For 6 crystals that contain gallium, the table reports the estimated Vickers hardness, Poisson's ratio and mean nearest-neighbour distance. These are calculated values: VASP was used with HSE06 throughout.

```
crystal      structure  estimated Vickers hardness (GPa)  Poisson's ratio  mean nearest-neighbour distance (Å)
GaN           wurtzite                              17.7            0.250                                 1.95
Al4GaAs3N2       I-4m2                               8.8            0.271                                 2.21
GaP           wurtzite                               8.6            0.236                                 2.36
Al4GaAs3P2       I-4m2                               7.3            0.247                                 2.41
GaInP2            P3m1                               6.6            0.268                                 2.41
Al4GaSb2As3      I-4m2                               6.0            0.249                                 2.53
```

The estimated Vickers hardness ranges from 6.0 GPa for Al4GaSb2As3 to 17.7 GPa for GaN. Looking at the mean nearest-neighbour distance and the estimated Vickers hardness side by side, one tends to fall as the other rises. The mean estimated Vickers hardness is 7.4 GPa for the 3 crystals that contain aluminium and 11.0 GPa for all the others.